**Calculated formation energy, elastic constant C44 and longitudinal speed of sound for a set of crystals of three elements**

Calculations with PET-OMAD-S in UPET 0.3.1 provided the formation energy, elastic constant C44 and longitudinal speed of sound of the 9 crystals of three elements collected in the following table.

```json
[
  {"crystal": "Na2AuSn (F-43m)", "formation energy (eV/atom)": -0.265, "C44 (GPa)": 24, "longitudinal speed of sound (km/s)": 3.015},
  {"crystal": "NaInSi (P4/nmm)", "formation energy (eV/atom)": 0.052, "C44 (GPa)": 13, "longitudinal speed of sound (km/s)": 3.658},
  {"crystal": "AlAuTe2 (R-3m)", "formation energy (eV/atom)": -0.139, "C44 (GPa)": 33, "longitudinal speed of sound (km/s)": 3.658},
  {"crystal": "AlIn2Sb3 (P3m1)", "formation energy (eV/atom)": -0.077, "C44 (GPa)": 21, "longitudinal speed of sound (km/s)": 3.834},
  {"crystal": "LiIn2Ir (Heusler)", "formation energy (eV/atom)": -0.325, "C44 (GPa)": 70, "longitudinal speed of sound (km/s)": 3.883},
  {"crystal": "Lu3ZrP4 (Pm-3m)", "formation energy (eV/atom)": -1.403, "C44 (GPa)": 27, "longitudinal speed of sound (km/s)": 4.352},
  {"crystal": "TiWC (I-4m2)", "formation energy (eV/atom)": -0.412, "C44 (GPa)": 80, "longitudinal speed of sound (km/s)": 5.525},
  {"crystal": "NbRhGe (half-Heusler)", "formation energy (eV/atom)": -0.598, "C44 (GPa)": 91, "longitudinal speed of sound (km/s)": 5.810},
  {"crystal": "ScAlP2 (R-3m)", "formation energy (eV/atom)": -0.898, "C44 (GPa)": 49, "longitudinal speed of sound (km/s)": 7.266}
]
```

As a rule, though with some deviations, the crystals whose formation energy is higher are those whose longitudinal speed of sound is lower. One deviation concerns AlIn2Sb3 and Na2AuSn. The formation energy is higher for AlIn2Sb3, at -0.077 eV/atom against -0.265 eV/atom, but the longitudinal speed of sound of AlIn2Sb3, 3.834 km/s, is higher than that of Na2AuSn, 3.015 km/s. The 3 crystals that contain indium have a mean formation energy of -0.117 eV/atom, while the remaining crystals have a mean of -0.619 eV/atom.